## Crystals that contain phosphorus: calculated elastic constant C33, bulk modulus and estimated Vickers hardness

I ran PET-OMat-S calculations in UPET 0.3.1 for 7 crystals that contain phosphorus and collected their elastic constant C33, bulk modulus and estimated Vickers hardness in the table below.

| crystal | structure | C33 (GPa) | bulk modulus (GPa) | estimated Vickers hardness (GPa) |
|---|---|---|---|---|
| In4SbAs2P | P-42m | 67 | 46.1 | 3.7 |
| Ga3In2As4P | I-4m2 | 85 | 55.9 | 4.9 |
| In2AsP | R3m | 103 | 52.7 | 4.3 |
| Al5Sb2As2P | R3m | 124 | 59.7 | 5.1 |
| Ga2AsP | R3m | 141 | 65.8 | 6.5 |
| Al5As4P | R3m | 142 | 70.3 | 6.2 |
| B4PN3 | P3m1 | 722 | 259.4 | 15.7 |

I find the highest bulk modulus for B4PN3, 259.4 GPa, and the lowest bulk modulus for In4SbAs2P, 46.1 GPa. Crystals with a higher bulk modulus tend to have a higher estimated Vickers hardness as well, though not in every case. One exception is Al5As4P: its bulk modulus is higher than that of Ga2AsP (70.3 GPa against 65.8 GPa), yet its estimated Vickers hardness is lower (6.2 GPa against 6.5 GPa).